The maximum atomic spin moment and Fermi velocity shown below were not measured but calculated, with TPSS in VASP, for 17 crystals that contain nickel. It is important to know that the atomic positions and cell shapes came from an earlier relaxation with PBEsol. One column needs no calculation at all: the mean atomic mass comes straight from the formula of each crystal.

<table>
<tr><th>crystal</th><th>max. spin moment of an atom (μB)</th><th>mean atomic mass (u)</th><th>mean Fermi velocity (×10⁵ m/s)</th></tr>
<tr><td>CoNi2Pd (P-6m2)</td><td>1.80</td><td>71</td><td>2.840</td></tr>
<tr><td>NiPd (P-3m1)</td><td>0.79</td><td>83</td><td>2.181</td></tr>
<tr><td>CoNi2Pd (Pmm2)</td><td>1.84</td><td>71</td><td>2.239</td></tr>
<tr><td>Ni2Cu (I4/mmm)</td><td>0.49</td><td>60</td><td>2.463</td></tr>
<tr><td>InCo2Ni (I4/mmm)</td><td>1.41</td><td>73</td><td>2.558</td></tr>
<tr><td>NiAg (CsCl type)</td><td>0.26</td><td>83</td><td>2.438</td></tr>
<tr><td>FeNi (WC type)</td><td>2.46</td><td>57</td><td>3.409</td></tr>
<tr><td>NiCu (R-3m)</td><td>0.17</td><td>61</td><td>3.664</td></tr>
<tr><td>Co2NiCu (I4/mmm)</td><td>1.67</td><td>60</td><td>2.839</td></tr>
<tr><td>Fe2CoNi (P4/mmm)</td><td>2.71</td><td>57</td><td>2.453</td></tr>
<tr><td>NiPt (R-3m)</td><td>0.80</td><td>127</td><td>3.805</td></tr>
<tr><td>NiAg (WC type)</td><td>0.32</td><td>83</td><td>3.268</td></tr>
<tr><td>Fe2CoNi (Cmmm)</td><td>2.57</td><td>57</td><td>3.022</td></tr>
<tr><td>NiAg (P4/mmm)</td><td>0.33</td><td>83</td><td>3.149</td></tr>
<tr><td>NiPd (R-3m)</td><td>0.82</td><td>83</td><td>3.120</td></tr>
<tr><td>CoNi2Ru (P-6m2)</td><td>1.78</td><td>69</td><td>2.579</td></tr>
<tr><td>FeNi (P4/mmm)</td><td>2.58</td><td>57</td><td>4.871</td></tr>
</table>

In most cases, the crystal with the larger maximum atomic spin moment of a pair is also the one whose mean atomic mass is lower, so one property tends to fall as the other rises. Not every pair follows the trend, however. NiPd (R-3m) has a larger maximum atomic spin moment than NiCu, with 0.82 μB compared with 0.17 μB, but its mean atomic mass of 83 u is higher than the 61 u of NiCu. The maximum atomic spin moment of NiPd (P-3m1) (0.79 μB) is almost equal to that of NiPt (0.80 μB), and yet their values of mean atomic mass are clearly apart: 83 u for NiPd (P-3m1) and 127 u for NiPt.